This brief covers 18 films that contain zinc. Their band gap and mean nearest-neighbour distance were calculated with PBE, run in VASP 6.6.1.

\begin{tabular}{lrrrr}
\hline
crystal & crystal structure & film & band gap (eV) & mean nearest-neighbour distance (Å) \\
\hline
Mg3Zn5Cd2(100) & – & 8 Å, Cd at the surface & 0.000 & 2.765 \\
ScZn2(001) & I4\_1/amd & 11.8 Å & 0.000 & 2.730 \\
Li2Zn(11-20) & R3m & 7.1 Å & 0.000 & 2.667 \\
MgZnPd2(101) & – & 9 Å, Mg at the surface & 0.000 & 2.632 \\
ZnPd(101) & – & 9 Å, Zn at the surface & 0.000 & 2.631 \\
ZnAl4Pd(100) & I422 & 12.4 Å & 0.000 & 2.567 \\
Zn2Cu3(001) & Immm & 13.3 Å & 0.000 & 2.563 \\
Zn4CdTe4S(100) & Imm2 & 6.5 Å & 1.745 & 2.529 \\
ZnCdTeSe(11-20) & R3m & 4.4 Å & 2.041 & 2.514 \\
Li3Zn2Be5As5(100) & – & 9 Å, Zn at the surface & 0.000 & 2.409 \\
ZnHgTeS(11-20) & P3m1 & 4.3 Å & 1.999 & 2.407 \\
ZnFeCo2(110) & P4/mmm & 8.1 Å & 0.000 & 2.407 \\
Zn2Cd2HgS5(11-20) & R3m & 4.1 Å & 2.002 & 2.379 \\
Zn2CdS3(100) & Cmc2\_1 & 17.8 Å & 1.974 & 2.365 \\
Zn2SeS(11-20) & P3m1 & 5.9 Å & 2.451 & 2.334 \\
ZnBeSe2(11-20) & P3m1 & 7.7 Å & 2.656 & 2.256 \\
Mg2ZnO3(010) & C2/m & 13.6 Å & 1.595 & 2.082 \\
ZnSiN2(010) & Pna2\_1 & 9.5 Å & 2.409 & 1.788 \\
\hline
\end{tabular}

The largest mean nearest-neighbour distance belongs to Mg3Zn5Cd2(100) and the smallest mean nearest-neighbour distance to ZnSiN2(010). Where the band gap is larger, the mean nearest-neighbour distance is mostly smaller. ZnCdTeSe(11-20) and Mg2ZnO3(010) run against this: ZnCdTeSe(11-20) has the larger band gap (2.041 eV against 1.595 eV), yet its mean nearest-neighbour distance is larger, 2.514 Å against 2.082 Å. A further exception is Zn4CdTe4S(100) against ZnFeCo2(110). Zn4CdTe4S(100) has the larger band gap (1.745 eV against 0.000 eV), yet its mean nearest-neighbour distance, at 2.529 Å, is larger than the 2.407 Å of ZnFeCo2(110).